Calculated band gap and lattice parameter a of crystals of space group P31m

This table gives calculated band gap and lattice parameter a for 12 crystals of space group P31m. The method is PBE, and the program is CP2K.

```
crystal	band gap (eV)	a (Å)
PtBi2	0.000	6.711
PtSn2	0.000	6.578
PtPb2	0.000	6.684
TaSi5C6	0.000	5.507
AlGa2In3As3P3	0.000	7.145
Si6Ge5Sn	0.241	6.941
B6Sb3AsP2	0.315	6.071
Cd6Te5Se	0.517	8.049
Al2GaIn3N6	0.675	5.832
Al5InSb6	0.805	7.696
Al3Ga2InN6	1.976	5.603
Si5GeC6	2.582	5.397
```

The lattice parameter a does not follow the band gap in any clear way within this set.